Calculated distance to the site's neighbours, substitution energy and change in volume per atom for silicon-doped crystals that contain nitrogen

Values of distance to the site's neighbours, substitution energy and change in volume per atom for 11 silicon-doped crystals that contain nitrogen are given below. They were computed with VASP using r2SCAN.

```
crystal	crystal structure	defect	mean distance to neighbours (Å)	substitution energy (eV)	change in volume (%)
YSc3AlN5	Cm	Si-doped, cell of 30 atoms	2.5251	7.679	5.3
Hf2TiCN2	P3m1	Si-doped, cell of 24 atoms	2.4094	3.989	4.8
Zr2HfCN2	P-3m1	Si-doped, cell of 24 atoms	2.4552	3.935	4.2
Al3AsPN	P3m1	Si-doped, cell of 24 atoms	2.3578	2.738	0.8
In4PN3	P-43m	Si-doped, cell of 32 atoms	2.4561	2.688	0.7
Ga3AlN4	P-43m	Si-doped, cell of 32 atoms	1.7798	2.489	-0.1
B2PN	R3m	Si-doped, cell of 28 atoms	1.9215	2.072	0.0
Al2InN3	P3m1	Si-doped, cell of 36 atoms	1.8055	1.919	-0.4
B3PN2	P3m1	Si-doped, cell of 24 atoms	1.8992	1.469	-0.3
Ga3PN2	P3m1	Si-doped, cell of 36 atoms	1.7643	0.014	0.1
Al3Ga2In3N8	P3m1	Si-doped, cell of 48 atoms	1.7945	-0.220	-0.5
```

The data show a general tendency for change in volume per atom to increase as substitution energy increases. The tendency does not hold for Si-doped Ga3AlN4 compared with Si-doped Ga3PN2. Although Si-doped Ga3AlN4 has the higher substitution energy (2.489 eV, against 0.014 eV for Si-doped Ga3PN2), its change in volume per atom of -0.1 % is smaller than the 0.1 % of Si-doped Ga3PN2.

The 3 crystals that contain gallium have a mean substitution energy of 0.761 eV. For the others, the mean is 3.311 eV. The largest value of substitution energy belongs to Si-doped YSc3AlN5 (7.679 eV), the smallest to Si-doped Al3Ga2In3N8 (-0.220 eV).

Each defect is neutral, and its energy is computed for atoms exchanged with the pure elements.